Surface energy, work function and mean nearest-neighbour distance of films that contain carbon

GPAW calculations with PBE gave the surface energy, work function and mean nearest-neighbour distance of the 16 films that contain carbon set out in the table.

| crystal | crystal structure | film | surface energy (J/m²) | work function (eV) | mean nearest-neighbour distance (Å) |
|---|---|---|---|---|---|
| TiTa4WC6(010) | C2/m | 9.4 Å | 3.3 | 3.9 | 2.14 |
| ZrNbC2(11-20) | R-3m | 8.1 Å | 3.1 | 3.5 | 2.18 |
| Ti2SiC(100) | Pmn2_1 | 6.0 Å | 2.0 | 3.9 | 2.11 |
| TaSiC2(10-10) | P6_3mc | 13.9 Å | 1.5 | 4.0 | 1.94 |
| GeSnC2(11-20) | R3m | 6.8 Å | 0.6 | 4.2 | 1.77 |
| Si2PbC3(100) | Imm2 | 8.2 Å | 2.0 | 4.9 | 1.91 |
| Ta2VC3(001) | Immm | 14.0 Å | 3.5 | 4.0 | 2.14 |
| SiGePbC(11-20) | R3m | 5.8 Å | 0.9 | 4.5 | 2.09 |
| Si2GeC(010) | Cm | 5.2 Å | 1.1 | 5.0 | 2.01 |
| SiC(001) | rock salt | 16.2 Å | 1.3 | 4.6 | 2.02 |
| Ti2TaC3(010) | Immm | 8.8 Å | 1.6 | 3.9 | 2.13 |
| TaNb2C3(001) | Immm | 4.8 Å | 3.1 | 4.0 | 2.18 |
| NbC(001) | rock salt | 11.2 Å | 1.4 | 3.7 | 2.18 |
| Ta5WC6(010) | Cmmm | 13.4 Å | 1.5 | 3.8 | 2.17 |
| TaNbC2(11-20) | R-3m | 4.8 Å | 3.3 | 4.1 | 2.18 |
| V2BC(110) | P4/mmm | 8.4 Å | 1.4 | 4.5 | 2.05 |

The work function is largest for Si2GeC(010) (5.0 eV) and smallest for ZrNbC2(11-20) (3.5 eV). There is a general tendency in the table for a larger work function to go with a smaller mean nearest-neighbour distance, although it does not hold for every pair. TaNbC2(11-20) goes against this: its work function is larger than that of Ti2SiC(100) (4.1 eV against 3.9 eV), yet its mean nearest-neighbour distance is larger (2.18 Å against 2.11 Å). Splitting the table, the 6 crystals that contain silicon average 4.5 eV in work function, and the rest average 4.0 eV.